**Calculated minimum direct gaps for crystals that contain zinc**

Listed below are 10 crystals that contain zinc together with their minimum direct gaps, as obtained from calculations with rSCAN in Quantum ESPRESSO. The geometries were not optimized with the present method. They had been relaxed with r2SCAN in advance. Unlike the other columns, the mean atomic mass is derived from the formula alone and not from the calculations.

| crystal | structure | minimum direct gap (eV) | mean atomic mass (u) |
|---|---|---|---|
| ZnCO3 | R-3c | 5.360 | 25.1 |
| MgTi2ZnO6 | C2/c | 4.159 | 28.1 |
| ZrZnN2 | P3m1 | 3.100 | 46.2 |
| MgZnO2 | Pna2_1 | 2.704 | 30.4 |
| ZnS | P6_3mc | 2.673 | 48.7 |
| MgZnO2 | P3m1 | 2.337 | 30.4 |
| MgZn3O4 | Amm2 | 1.808 | 35.6 |
| Mg2ZnCdO4 | P3m1 | 1.210 | 36.3 |
| ZnHgS2 | P6_3mc | 0.644 | 82.5 |
| ZnAu2SiS4 | I-42m | 0.585 | 77.0 |

Among the entries, ZnCO3 has the largest minimum direct gap, at 5.360 eV, and ZnAu2SiS4 has the smallest minimum direct gap, at 0.585 eV. Ordering the crystals by mean atomic mass shows that the minimum direct gap mostly runs the other way. Those with a higher mean atomic mass usually have a smaller minimum direct gap. A counterexample is provided by ZrZnN2 and MgZnO2 (P3m1). The former has the higher mean atomic mass, 46.2 u as opposed to 30.4 u, but the larger minimum direct gap, 3.100 eV as opposed to 2.337 eV. A comparison of group means shows that the 3 crystals that contain sulfur average 1.301 eV in minimum direct gap, and the others 2.954 eV.